For 6 crystals of space group Immm that contain carbon, the Grüneisen parameter, lattice parameter b and heat capacity at 300 K were calculated with PET-OMAD-S using UPET, and the results are given below.

```
crystal  Grüneisen parameter at 300 K   b (Å)  isobaric heat capacity at 300 K (J/(K·mol of atoms))
TiTa2C3                           1.8  4.3899                                                  18.2
ZrTi2C3                           1.3  4.4517                                                  18.2
TiNb2C3                           2.0  4.4005                                                  18.5
ZrTa2C3                           1.7  4.5063                                                  18.5
Hf2TiC3                           1.6  4.5261                                                  18.9
ZrHf2C3                           1.5  4.6296                                                  19.3
```

Crystals with a larger lattice parameter b tend to have a higher heat capacity at 300 K as well. An exception to this tendency is ZrTi2C3: its lattice parameter b is larger than that of TiNb2C3 (4.4517 Å against 4.4005 Å), yet its heat capacity at 300 K is lower (18.2 J/(K·mol of atoms) against 18.5 J/(K·mol of atoms)). The average lattice parameter b differs between the 3 crystals that contain zirconium (4.5292 Å) and the rest of the table (4.4388 Å). The lattice parameter b ranges from 4.3899 Å for TiTa2C3 to 4.6296 Å for ZrHf2C3.